Table of density, bulk modulus, mean nearest-neighbour distance and Young's modulus: crystals that contain cadmium

We calculated the density, bulk modulus, mean nearest-neighbour distance and Young's modulus of 15 crystals that contain cadmium with Stillinger-Weber in LAMMPS 22 Jul 2025 and give the results in the table.

| crystal | structure | density (g/cm³) | bulk modulus (GPa) | mean nearest-neighbour distance (Å) | Young's modulus (GPa) |
|---|---|---|---|---|---|
| Zn3CdS4 | P-43m | 4.3 | 85 | 2.38 | 93.91 |
| CdHg2Se3 | Cmc2_1 | 7.4 | 52 | 2.62 | 58.97 |
| Zn2CdHg7Te10 | P1 | 7.4 | 44 | 2.74 | 42.59 |
| ZnCd2HgSe2S2 | P3m1 | 5.9 | 63 | 2.49 | 83.88 |
| Cd7HgSe8 | P3m1 | 6.1 | 53 | 2.62 | 74.59 |
| Cd4TeSe2S | Pm | 5.6 | 52 | 2.60 | 73.78 |
| Zn2Cd3TeSeS3 | P1 | 5.1 | 66 | 2.47 | 84.27 |
| Zn2Cd2TeSe2S | P31m | 5.4 | 65 | 2.50 | 82.49 |
| CdHg5S6 | P31m | 7.2 | 67 | 2.53 | 70.78 |
| Cd4HgSe5 | Imm2 | 6.2 | 53 | 2.62 | 72.33 |
| Zn2Cd2TeSeS2 | P-42_1m | 5.2 | 66 | 2.49 | 84.77 |
| Cd4TeSeS2 | I-4 | 5.4 | 54 | 2.58 | 79.63 |
| Zn2Cd3Se3S2 | Cm | 5.2 | 65 | 2.45 | 89.03 |
| Cd2HgS3 | P3m1 | 5.8 | 63 | 2.53 | 89.03 |
| ZnCd8Hg3Se10S2 | P1 | 6.2 | 56 | 2.56 | 74.55 |

The mean density is 6.5 g/cm³ for the 8 crystals that contain mercury and 5.2 g/cm³ for those that do not. As a tendency, the crystals with the higher Young's moduli are those with the lower densities, with some exceptions. Compare Cd2HgS3 and Zn2Cd3TeSeS3: the Young's modulus is 89.03 GPa for Cd2HgS3 and 84.27 GPa for Zn2Cd3TeSeS3, while the density is 5.8 g/cm³ and 5.1 g/cm³. So here the higher Young's modulus goes with the higher density.